The table lists the electron affinity, minimum direct gap and ionisation energy of 11 films with (100) faces, calculated with RPBE in VASP 6.6.1. Before these calculations, the structures had been relaxed with PBEsol.

| crystal | crystal structure | film | electron affinity (eV) | minimum direct gap (eV) | ionisation energy (eV) |
|---|---|---|---|---|---|
| SiGeSn(100) | Ima2 | 4.1 Å, H-capped | 2.960 | 1.897 | 4.9 |
| BaIF(100) | P4/nmm | 9.2 Å | 1.479 | 3.631 | 5.1 |
| In2TeS(100) | Pmn2_1 | 8.4 Å | 4.404 | 1.042 | 5.3 |
| ZrSiO4(100) | I-4m2 | 7.4 Å | 2.480 | 3.506 | 5.6 |
| YScO3(100) | C2/m | 11.6 Å | 1.948 | 3.812 | 5.8 |
| Nb2O5(100) | Pmmn | 9.5 Å | 4.082 | 2.112 | 6.1 |
| GaInO3(100) | C2/m | 12.7 Å | 4.541 | 2.018 | 6.5 |
| HfO2(100) | Pca2_1 | 7.8 Å | 2.898 | 4.169 | 7.1 |
| NbGaO4(100) | C2/m | 17.9 Å | 4.183 | 3.476 | 7.5 |
| TiO2(100) | P4_2/mnm | 4.6 Å | 4.564 | 3.274 | 7.8 |
| ZnCdF4(100) | Cmmm | 13.9 Å | 5.458 | 2.754 | 8.2 |

A larger electron affinity generally went together with a higher ionisation energy. In2TeS(100) and HfO2(100) did not follow this tendency. In2TeS(100) had the larger electron affinity of the two (4.404 eV against 2.898 eV), but its ionisation energy of 5.3 eV was lower than the 7.1 eV of HfO2(100). SiGeSn(100) and YScO3(100) formed a further exception: SiGeSn(100) had the larger electron affinity of the two (2.960 eV against 1.948 eV), yet its ionisation energy of 4.9 eV was lower than the 5.8 eV of YScO3(100).